The rows hold 7 crystals that contain iodine. Their band gap and effective hole mass are calculated values, obtained with LDA in GPAW 26.7.0. Before these calculations, each structure was relaxed with PBE+D3(BJ). The mean atomic masses need no calculation. The formulas fix them.

```
crystal           band gap (eV)  mean atomic mass (u)  hole mass (mₑ)
Be4I5Br3 (P1)             4.121                 75.86           2.641
MgI2 (CdI2 type)          3.465                 92.70           0.777
SbAsSeSI2 (Pm)            1.111                 93.59           0.959
ZrTiI8 (C2)               0.957                115.43           0.586
HfTiI8 (C2)               0.940                124.16           0.588
SnPb3I8 (P2/m)            1.837                146.29           0.967
BiI3 (P-31m)              2.010                147.42           1.252
```

Band gap and effective hole mass go together, as a rule. A larger band gap mostly comes with a larger effective hole mass. MgI2 breaks the tendency. With 3.465 eV, its band gap is larger than the 1.837 eV of SnPb3I8. Its effective hole mass of 0.777 mₑ is smaller than the 0.967 mₑ of SnPb3I8. The largest band gap belongs to Be4I5Br3 (4.121 eV), and the smallest band gap to HfTiI8 (0.940 eV).